Summary of Debye temperature, shear modulus and density in crystals that contain silicon

SevenNet-l3i5 calculations in SevenNet give the Debye temperature, shear modulus and density shown below for 10 crystals that contain silicon. The mean atomic mass is taken from the formula rather than computed.

```
crystal,structure,elastic Debye temperature (K),mean atomic mass (u),shear modulus (GPa),density (g/cm³)
Fe2SiGe3,I4mm,340,59.6,42,7.1
Ta4Si7Ge,Imm2,415,82.8,87,9.3
SiSn3C4,P-43m,484,54.0,79,6.1
SiO2,P3_221,552,20.0,41,2.5
Mg5ZnSi2O10,C2/m,667,22.4,68,3.4
Mg3SiO5,P4/nmm,727,20.1,73,3.1
Ca6SiGeO2,P4/mmm,431,37.3,38,2.9
NiPt3Si3Ge,Pm,238,100.1,34,11.1
MnSi2,I4/mcm,529,37.0,67,4.9
VCo2PtSi2,P2_1/m,365,70.0,60,9.4
```

Crystals whose Debye temperature is higher tend to have a lower mean atomic mass. One case against the tendency is Ta4Si7Ge versus Fe2SiGe3: Debye temperature 415 K against 340 K, but mean atomic mass 82.8 u against 59.6 u, so the mean atomic mass of Ta4Si7Ge is higher. For the 4 entries that contain oxygen, the mean Debye temperature comes to 594 K, compared with 395 K for the rest. The highest Debye temperature belongs to Mg3SiO5 (727 K), the lowest to NiPt3Si3Ge (238 K).